# Computed formation energy and band gap for crystals that contain oxygen

Below are 9 crystals that contain oxygen. Their formation energy and band gap were calculated with PBEsol. The program was Quantum ESPRESSO 7.5.

| crystal | structure | formation energy (eV/atom) | band gap (eV) |
|---|---|---|---|
| MgCd2Hg3O6 | Cm | -0.8734 | 0.000 |
| ZnCd3Se4O12 | P-1 | -1.0595 | 3.236 |
| NbAg2BiO6 | R3 | -1.1894 | 0.000 |
| Na2MoSnO6 | R-3 | -1.8766 | 2.324 |
| AlSbO3 | R3m | -2.1319 | 2.922 |
| Ta2NbWO6 | Cm | -2.1377 | 0.000 |
| LiMnPO4 | P-42c | -2.1417 | 2.024 |
| Zr2HfNbO8 | R-3m | -3.2403 | 0.000 |
| Sr3Hf2TiO9 | P-3m1 | -3.3773 | 2.744 |

The formation energy ranges from -3.3773 eV/atom for Sr3Hf2TiO9 to -0.8734 eV/atom for MgCd2Hg3O6. Compare the band gap with the formation energy. No clear pattern appears.